Calculated transverse speed of sound and estimated Vickers hardness for crystals of two elements

Below, the transverse speed of sound and estimated Vickers hardness of 14 crystals of two elements are shown. These values were obtained from r2SCAN+rVV10 calculations in VASP.

| crystal | transverse speed of sound (km/s) | estimated Vickers hardness (GPa) |
|---|---|---|
| BN (zinc blende) | 10.7 | 60.99 |
| SiC (zinc blende) | 7.9 | 30.83 |
| BP (wurtzite) | 7.7 | 26.58 |
| Si5C3 (P-43m) | 6.7 | 20.11 |
| Si7Sn (I-42m) | 4.5 | 9.11 |
| Si5Ge3 (P-43m) | 4.2 | 9.63 |
| GaN (zinc blende) | 4.0 | 14.81 |
| SnC (zinc blende) | 3.7 | 14.03 |
| SiGe7 (P-43m) | 3.4 | 8.67 |
| InP (wurtzite) | 2.7 | 5.09 |
| GaSb (zinc blende) | 2.4 | 4.74 |
| InAs (Pa-3) | 2.3 | 4.71 |
| InAs (zinc blende) | 2.2 | 4.24 |
| InSb (zinc blende) | 2.0 | 3.38 |

In most cases, a higher transverse speed of sound goes with a higher estimated Vickers hardness. Exceptions may occur. One exception is Si7Sn compared with GaN: Si7Sn has the higher transverse speed of sound of the two (4.5 km/s against 4.0 km/s), yet its estimated Vickers hardness is lower (9.11 GPa against 14.81 GPa). At the top of the range in estimated Vickers hardness stands BN, with 60.99 GPa. At the bottom stands InSb, with 3.38 GPa. The crystals that contain indium number 4. A mean estimated Vickers hardness of 4.36 GPa is found for them, against 19.95 GPa for the rest.